### Change in volume per atom, distance to the site's neighbours and maximum gap near the Fermi level of phosphorus-doped crystals that contain oxygen

The change in volume per atom, distance to the site's neighbours and maximum gap near the Fermi level listed here for 10 phosphorus-doped crystals that contain oxygen are calculated values. We obtained them with HSE06 in the unnamed plane-wave code.

| crystal | crystal structure | defect | change in volume (%) | mean distance to neighbours (Å) | max. gap near the Fermi level (eV) |
|---|---|---|---|---|---|
| LuVO4 | I4_1/amd | P-doped, cell of 36 atoms | 3.5 | 2.105 | 1.5 |
| GaAgO2 | Pna2_1 | P-doped, cell of 32 atoms | 2.6 | 2.303 | 1.0 |
| GeO2 | P3_121 | P-doped, cell of 27 atoms | 0.3 | 1.540 | 5.0 |
| TiO2 | I4_1/amd | P-doped, cell of 30 atoms | 5.3 | 2.355 | 1.9 |
| Sr2Ca2BiSbO | I4mm | P-doped, cell of 35 atoms | -2.0 | 3.259 | 1.4 |
| BaO | NiAs type | P-doped, cell of 48 atoms | 3.1 | 3.031 | 1.4 |
| Sr3MoO6 | P2_1/c | P-doped, cell of 40 atoms | 2.3 | 1.695 | 1.5 |
| Sr2SnO4 | Cmce | P-doped, cell of 28 atoms | 6.0 | 2.510 | 1.4 |
| ZnGaNO | Pca2_1 | P-doped, cell of 32 atoms | 4.0 | 2.237 | 2.3 |
| BaNi2As2O8 | R-3 | P-doped, cell of 52 atoms | -1.0 | 1.547 | 4.8 |

The distance to the site's neighbours ranges from 1.540 Å for P-doped GeO2 to 3.259 Å for P-doped Sr2Ca2BiSbO. Across the table, a larger distance to the site's neighbours tends to go with a smaller maximum gap near the Fermi level. P-doped Sr2Ca2BiSbO and P-doped GaAgO2 go against this tendency. P-doped Sr2Ca2BiSbO has the larger distance to the site's neighbours of the two (3.259 Å against 2.303 Å), yet its maximum gap near the Fermi level (1.4 eV) is larger than that of P-doped GaAgO2 (1.0 eV).